Each of the 10 films that contain copper below was calculated with PET-OMat-S in UPET 0.3.1, and the table gives the resulting surface energy and mean nearest-neighbour distance.

```
crystal            crystal structure    film  surface energy (J/m²)  mean nearest-neighbour distance (Å)
TaCo2Cu(11-20)                  P3m1   4.0 Å                  1.866                                2.413
TiAlCu(11-20)                   P3m1   4.2 Å                  1.462                                2.538
CuAuSn(001)                   I4/mmm  12.8 Å                  0.629                                2.751
NiCu2(010)                      Immm   5.4 Å                  1.919                                2.500
NiCu(11-20)                     R-3m   7.5 Å                  2.146                                2.423
CoCuSn4(101)                  P4/mmm  10.8 Å                  0.469                                2.681
Al5Cu4Au(010)                     Cm   4.1 Å                  1.103                                2.517
AlGaCu(110)             half-Heusler  10.1 Å                  1.062                                2.499
Al3NiCu(11-20)                  P3m1   4.1 Å                  1.379                                2.442
Al6CoCu2Ag(11-20)               P3m1   8.3 Å                  1.147                                2.448
```

Of the crystals in the table, CuAuSn(001) has the largest mean nearest-neighbour distance, 2.751 Å, and TaCo2Cu(11-20) the smallest, 2.413 Å. On the whole, the mean nearest-neighbour distance falls as the surface energy rises: where the surface energy is higher, the mean nearest-neighbour distance tends to be smaller. Compare TiAlCu(11-20) and AlGaCu(110): the surface energy is 1.462 J/m² for TiAlCu(11-20) and 1.062 J/m² for AlGaCu(110), while the mean nearest-neighbour distance is 2.538 Å and 2.499 Å. So here the higher surface energy goes with the larger mean nearest-neighbour distance.